For this exercise we computed the density, minimum direct gap and lattice parameter a of 7 crystals with the rock-salt structure with SCAN, using VASP, and collected the results in the following table. Keep in mind that the mean atomic mass needs no calculation at all: the formula alone determines it.

```
crystal,mean atomic mass (u),density (g/cm³),minimum direct gap (eV),a (Å)
KCl,37,2.017,5.830,6.261
KF,29,2.599,6.889,5.296
KBr,60,2.778,5.057,6.577
NaBr,51,3.328,5.038,5.900
RbBr,83,3.357,4.870,6.891
LiBr,43,3.569,6.000,5.447
CsBr,106,3.657,4.863,7.285
```

If you plot the minimum direct gap against the mean atomic mass, most points follow a falling trend, so a higher mean atomic mass usually means a smaller minimum direct gap. Not every pair follows the trend. Compare KBr and NaBr: the mean atomic mass is 60 u for KBr and 51 u for NaBr, while the minimum direct gap is 5.057 eV and 5.038 eV, so here the minimum direct gap is larger for the crystal whose mean atomic mass is higher. Going down the group in KF 6.889 eV, KCl 5.830 eV, KBr 5.057 eV, the minimum direct gap decreases from one member to the next.